## Computed band gap and volume per atom across crystals that contain scandium

Calculated band gap and volume per atom are given for 13 crystals that contain scandium, using PBE as implemented in SIESTA 5.4.2. Unlike the other columns, the mean atomic mass comes from the formula alone.

| crystal | structure | band gap (eV) | volume per atom (Å³) | mean atomic mass (u) |
|---|---|---|---|---|
| YSc6N7 | C2/m | 0.000 | 12.01 | 32.62 |
| YScIn2N4 | Pmmm | 0.000 | 13.35 | 52.44 |
| MgScAg2 | Heusler | 0.000 | 19.33 | 71.25 |
| ScNbGa2 | P4/mmm | 0.000 | 17.60 | 69.33 |
| ScAg | CsCl type | 0.000 | 20.23 | 76.41 |
| ScAuSn | half-Heusler | 0.166 | 23.10 | 120.21 |
| YSc2AlN4 | Pmmm | 0.281 | 11.70 | 32.73 |
| Sc3AlN4 | P2_1/m | 0.297 | 10.81 | 27.23 |
| YSc2Al2N5 | R-3m | 0.452 | 10.97 | 30.28 |
| ScGa2In3N6 | Cm | 0.716 | 14.58 | 51.08 |
| LiScAg2Cl6 | Fm-3m | 1.767 | 23.73 | 48.03 |
| ScBiO3 | Cm | 2.255 | 14.42 | 60.39 |
| YScO3 | cubic perovskite | 2.374 | 12.91 | 36.37 |

The largest volume per atom in the table belongs to LiScAg2Cl6 (23.73 Å³), the smallest to Sc3AlN4 (10.81 Å³). In general, volume per atom and mean atomic mass rise together in this set. An exception is LiScAg2Cl6, whose volume per atom of 23.73 Å³ exceeds that of ScNbGa2 (17.60 Å³), yet whose mean atomic mass (48.03 u) is lower than that of ScNbGa2 (69.33 u).